For 11 tellurium-doped crystals I ran PBE+D3(BJ) calculations in VASP. The table shows the resulting density of states near the Fermi level and substitution energy.

| crystal | crystal structure | defect | DOS within 0.4 eV of the Fermi level (states/eV per atom) | substitution energy (eV) |
|---|---|---|---|---|
| NbW3S8 | Pmm2 | Te-doped, cell of 24 atoms | 0.25 | 1.5 |
| VMoS4 | P-6m2 | Te-doped, cell of 24 atoms | 0.34 | 1.2 |
| CuIBr | P-4m2 | Te-doped, cell of 24 atoms | 0.90 | 1.1 |
| VInP2I2 | P-6m2 | Te-doped, cell of 24 atoms | 0.56 | 1.0 |
| NbSnS4 | P-3m1 | Te-doped, cell of 24 atoms | 0.31 | 1.0 |
| Au2IBr | Amm2 | Te-doped, cell of 32 atoms | 0.26 | 0.8 |
| TaAsCl | P-6m2 | Te-doped, cell of 24 atoms | 0.46 | 0.8 |
| NbMoSe4 | P-6m2 | Te-doped, cell of 24 atoms | 0.40 | 0.8 |
| ZrSnSe4 | P2/m | Te-doped, cell of 24 atoms | 0.27 | 0.5 |
| InAgI4 | P-3m1 | Te-doped, cell of 36 atoms | 0.70 | 0.4 |
| Pt2Se3S | P3m1 | Te-doped, cell of 24 atoms | 0.25 | 0.2 |

The substitution energy tells you little about the density of states near the Fermi level in this table. I don't see a consistent pattern. The defect energies are for neutral defects, with atoms exchanged with the pure elements.